All values in the table come from PBEsol calculations in GPAW, and they cover the work function and mean nearest-neighbour distance of 19 films that contain tin.

| crystal | crystal structure | film | work function (eV) | mean nearest-neighbour distance (Å) |
|---|---|---|---|---|
| Sr2Sn3Bi3(111) | – | 12 Å, Sn at the surface | 3.4 | 3.30 |
| BaSn5(11-20) | – | 8 Å, Sn at the surface | 3.7 | 3.16 |
| CdSn2(001) | – | 8 Å, Sn at the surface | 4.1 | 3.06 |
| Ti2Ge2SnSb(100) | – | 7 Å, Sn at the surface | 4.2 | 2.68 |
| In2Ag2Sn(0001) | – | 12 Å, Sn at the surface | 4.2 | 2.83 |
| Al6AgSn(111) | – | 9 Å, Sn at the surface | 4.2 | 2.84 |
| SnBi(0001) | – | 8 Å, Sn at the surface | 4.3 | 2.95 |
| TiCo2Sn(110) | Heusler | 8.5 Å | 4.3 | 2.45 |
| SiGeSn2(010) | Cm | 8.2 Å | 4.4 | 2.61 |
| VGeSn(010) | Fdd2 | 4.5 Å | 4.4 | 2.55 |
| In2SnPbTe4(110) | – | 13 Å, Sn at the surface | 4.5 | 3.03 |
| CuAuSn(001) | – | 13 Å, Sn at the surface | 4.6 | 2.71 |
| Mo3Sn(0001) | P6_3/mmc | 9.3 Å | 4.6 | 2.66 |
| ZnSnSb2(110) | I-42d | 6.7 Å | 4.7 | 2.67 |
| Tl2NiSnTe4(100) | I-42m | 8.4 Å | 4.7 | 2.73 |
| Mo6SiSn(0001) | – | 9 Å, Si at the surface | 4.8 | 2.64 |
| Cu6RhSn(0001) | – | 8 Å, Rh at the surface | 4.9 | 2.57 |
| Si3GeSnC3(010) | Cm | 10.3 Å | 5.0 | 1.96 |
| Cu6IrSn(0001) | – | 8 Å, Ir at the surface | 5.0 | 2.56 |

Looking at mean nearest-neighbour distance, Sr2Sn3Bi3(111) comes out highest at 3.30 Å and Si3GeSnC3(010) lowest at 1.96 Å. Crystals with a larger work function mostly have a smaller mean nearest-neighbour distance, though not in every case. Against this, ZnSnSb2(110) has a larger work function than TiCo2Sn(110) (4.7 eV against 4.3 eV), while its mean nearest-neighbour distance is larger: 2.67 Å against 2.45 Å.